### Calculated density of states near the Fermi level, density and mean nearest-neighbour distance for a set of crystals of two elements

For 14 crystals of two elements, the density of states near the Fermi level, density and mean nearest-neighbour distance were computed with PBEsol in GPAW. The table shows them.

| crystal | structure | DOS within 0.2 eV of the Fermi level (states/eV per atom) | density (g/cm³) | mean nearest-neighbour distance (Å) |
|---|---|---|---|---|
| TlSb2 | P6/mmm | 0.492 | 9.0 | 3.16 |
| LiSi2 | CdI2 type | 0.387 | 1.9 | 2.49 |
| LuAl2 | cubic Laves | 0.592 | 6.7 | 2.87 |
| MgAg2 | Cmcm | 0.323 | 7.7 | 2.82 |
| Sn7C | Amm2 | 0.287 | 6.0 | 2.52 |
| AlPb | C2/m | 0.437 | 8.2 | 2.98 |
| BePd | CsCl type | 0.402 | 8.7 | 2.43 |
| AlCu | WC type | 0.237 | 5.6 | 2.57 |
| TaW4 | C2/m | 0.376 | 19.0 | 2.73 |
| Bi2Se | I4_1/amd | 0.237 | 8.8 | 2.93 |
| W4N3 | I4/mmm | 0.683 | 16.9 | 2.11 |
| WB2 | R-3m | 0.295 | 12.6 | 1.93 |
| ZnAl | Cmmm | 0.368 | 4.8 | 2.64 |
| SbP3 | Pm | 0.207 | 4.4 | 2.36 |

TlSb2 has the largest mean nearest-neighbour distance in the table (3.16 Å). The smallest mean nearest-neighbour distance belongs to WB2 (1.93 Å). Sorting by density of states near the Fermi level does not sort the mean nearest-neighbour distance in any recognizable way.